Calculated ionisation energy, minimum direct gap and electron affinity of films that contain germanium

I run LDA calculations in VASP 6.6.1 for 11 films that contain germanium, and the table shows the resulting ionisation energy, minimum direct gap and electron affinity. I relaxed the crystal structures beforehand with PBEsol, a different method from the one behind these values.

```
crystal          crystal structure              film  ionisation energy (eV)  minimum direct gap (eV)  electron affinity (eV)
MgGeO3(100)                   Pnma            10.3 Å                   6.686                    2.123                     4.6
GeSnO4(010)                   Cmmm            13.1 Å                   7.761                    1.017                     6.8
GeO2(100)                   rutile            11.1 Å                   8.685                    1.956                     6.7
GeSn(11-20)                   P3m1   8.6 Å, H-capped                   4.602                    0.489                     4.1
Ge2SiN4(010)                P2_1/m             6.0 Å                   6.489                    1.447                     5.0
SiGe(001)                     Pmma  11.1 Å, H-capped                   4.867                    1.001                     3.9
Ge2TeS(010)                     Cm             9.9 Å                   4.913                    0.658                     4.4
SiGe3(10-11)                  R-3m   3.4 Å, H-capped                   5.273                    1.976                     3.3
Ge2BiSbTe5(010)                 Cm             6.1 Å                   4.683                    0.780                     4.0
Ge2SnTe2Se(010)                 Cm             8.3 Å                   4.723                    0.311                     4.4
Ge3TeSeS(11-20)               P3m1             9.9 Å                   4.892                    0.581                     4.3
```

The minimum direct gap and the ionisation energy mostly go together. A larger minimum direct gap usually comes with a higher ionisation energy. SiGe3(10-11) and GeSnO4(010) go against this: SiGe3(10-11) has the larger minimum direct gap (1.976 eV against 1.017 eV), yet its ionisation energy is lower, 5.273 eV against 7.761 eV. MgGeO3(100) has the largest minimum direct gap in the table, 2.123 eV, and Ge2SnTe2Se(010) the smallest, 0.311 eV. Nearly the same minimum direct gap, 1.017 eV for GeSnO4(010) and 1.001 eV for SiGe(001), comes here with clearly different values of ionisation energy: 7.761 eV and 4.867 eV. The mean minimum direct gap is 0.583 eV among the crystals that contain tellurium (there are 4) and 1.430 eV among the others.